Using vdW-DF-C09 in SIESTA, we obtain the maximum atomic spin moments of 8 crystals of three elements. The table below lists the results. A relaxation with PBEsol provides the crystal structures used here. Unlike the other values, the mean atomic mass follows from the formula and requires no calculation.

| crystal | structure | max. spin moment of an atom (μB) | mean atomic mass (u) |
|---|---|---|---|
| CoIrRu | P3m1 | 1.22 | 117.4 |
| Mn2Ni3Pt3 | P4mm | 3.54 | 108.9 |
| In4Co3Au | P3m1 | 1.60 | 104.1 |
| MnFeMo2 | P4/mmm | 1.86 | 75.7 |
| MnFe2Ni5 | Cmmm | 2.60 | 57.5 |
| TaCrO4 | Cmmm | 2.66 | 49.5 |
| FeCoB2 | P2_1/m | 0.83 | 34.1 |
| Li2CrF6 | P4_2/mnm | 1.83 | 20.0 |

Across the table, the mean atomic mass gives no clear indication of the maximum atomic spin moment. The maximum atomic spin moment is largest for Mn2Ni3Pt3, at 3.54 μB, and smallest for FeCoB2, at 0.83 μB. The 3 crystals that contain cobalt have a mean maximum atomic spin moment of 1.22 μB, the others a mean of 2.50 μB.